### Single layers that contain chlorine: calculated ionisation energy and band gap

In the table, calculated values of the ionisation energy and band gap are given for 11 single layers that contain chlorine. The calculations were performed with GPAW at the HSE06@PBE level. The crystal structures had been relaxed beforehand with PBE.

| crystal | ionisation energy (eV) | band gap (eV) |
|---|---|---|
| YCl3 | 9.391 | 6.74 |
| Ca2ZnCl6 | 8.914 | 5.71 |
| CaCdCl4 | 9.031 | 5.38 |
| ZnSiCl6 | 8.617 | 5.28 |
| CdCl2 | 9.005 | 5.18 |
| CaHgCl4 | 8.685 | 3.88 |
| LiBiCl4 | 8.212 | 3.83 |
| Zn3SiGe2Cl18 | 8.675 | 3.77 |
| ZnHgCl4 | 8.373 | 3.76 |
| SnCl2 | 7.390 | 3.24 |
| In2NCl | 6.080 | 1.70 |

The extremes of the band gap are given by YCl3 with 6.74 eV at the upper end and by In2NCl with 1.70 eV at the lower end. A tendency is observed for the band gap to be larger where the ionisation energy is higher. CaHgCl4 goes against this: its ionisation energy is higher than that of ZnSiCl6 (8.685 eV against 8.617 eV), yet its band gap is smaller (3.88 eV against 5.28 eV).